Computed density of states near the Fermi level, surface energy and work function, films that contain cobalt

Below are 7 films that contain cobalt with their density of states near the Fermi level, surface energy and work function, all calculated with PBEsol using Quantum ESPRESSO.

| crystal | crystal structure | film | DOS within 0.2 eV of the Fermi level (states/eV per atom) | surface energy (J/m²) | work function (eV) |
|---|---|---|---|---|---|
| CoTe2(010) | Pnnm | 18.6 Å | 0.58 | 0.48 | 4.75 |
| CaCoNiP2(100) | I-4m2 | 7.7 Å | 0.57 | 1.43 | 3.98 |
| CoCuSi2(100) | Pmn2_1 | 8.5 Å | 0.44 | 1.98 | 4.79 |
| AlCoPt(100) | I4mm | 6.9 Å | 0.83 | 2.01 | 4.78 |
| CoNiRu2(110) | Pmmm | 6.3 Å | 1.27 | 2.46 | 5.15 |
| FeCo5(11-20) | P-6m2 | 3.7 Å | 1.17 | 2.84 | 4.42 |
| MnCoB2(100) | Pmn2_1 | 7.5 Å | 0.47 | 3.36 | 5.09 |

- At 1.27 states/eV per atom, the density of states near the Fermi level of CoNiRu2(110) is the highest. At 0.44 states/eV per atom, that of CoCuSi2(100) is the lowest.
- Here the density of states near the Fermi level does not follow the surface energy in any clear pattern.
- Compare CoCuSi2(100) (surface energy 1.98 J/m², density of states near the Fermi level 0.44 states/eV per atom) with AlCoPt(100) (surface energy 2.01 J/m², density of states near the Fermi level 0.83 states/eV per atom): close in surface energy, clearly apart in density of states near the Fermi level.